Elastic constant C44 and density of states near the Fermi level across crystals of the Cu3Au type

The table holds calculated elastic constant C44 and density of states near the Fermi level for 8 crystals of the Cu3Au type. All runs used PBE in VASP.

| crystal | C44 (GPa) | DOS within 0.2 eV of the Fermi level (states/eV per atom) |
|---|---|---|
| AgPb3 | 13.8 | 0.583 |
| PrTl3 | 27.8 | 1.472 |
| TaAg3 | 48.0 | 1.873 |
| YAl3 | 61.1 | 0.336 |
| TiZn3 | 74.0 | 0.817 |
| InFe3 | 105.1 | 0.520 |
| ScIr3 | 166.0 | 1.056 |
| NbRu3 | 171.0 | 1.146 |

In this table, the elastic constant C44 and the density of states near the Fermi level show no clear relation. For elastic constant C44, the range runs from 13.8 GPa for AgPb3 up to 171.0 GPa for NbRu3.